### Results on distance to the site's neighbours, maximum atomic spin moment and gap between filled and empty levels for point defects in crystals that contain silicon

Calculations with r2SCAN in the unnamed plane-wave code have now been completed for 7 point defects in crystals that contain silicon, and the table presents the resulting distance to the site's neighbours, maximum atomic spin moment and gap between filled and empty levels.

\begin{tabular}{lrrrrr}
\hline
crystal & crystal structure & defect & mean distance to neighbours (Å) & max. spin moment of an atom (μB) & gap between filled and empty levels (eV) \\
\hline
MgSiO3 & Cmcm & In-doped, cell of 60 atoms & 2.0788 & 0.0 & 0.00 \\
SiS2 & – & 6.25\% Ga, sheet & 2.4191 & 0.1 & 0.00 \\
ZnCu2SiS4 & Pmn2\_1 & As-doped, cell of 32 atoms & 2.3411 & 0.2 & 0.04 \\
SiC & wurtzite & 6.25\% Au & 2.1452 & 0.4 & 0.26 \\
HfSiO4 & I4\_1/amd & 12.5\% V & 2.1128 & 1.0 & 1.40 \\
Ni2SiO4 & spinel & S-doped, cell of 28 atoms & 2.0841 & 1.7 & 1.30 \\
SiO2 & P4\_12\_12 & 6.25\% Fe & 1.7692 & 3.1 & 0.95 \\
\hline
\end{tabular}

A distinction can be drawn between the 4 crystals that contain oxygen, with a mean gap between filled and empty levels of 0.91 eV, and the rest, with 0.10 eV. A larger maximum atomic spin moment is, for the most part, accompanied by a larger gap between filled and empty levels. SiO2 with 6.25% Fe and HfSiO4 with 12.5% V form an exception: the larger maximum atomic spin moment belongs to SiO2 with 6.25% Fe (3.1 μB, compared with 1.0 μB), whereas its gap between filled and empty levels (0.95 eV) is smaller than that of HfSiO4 with 12.5% V (1.40 eV).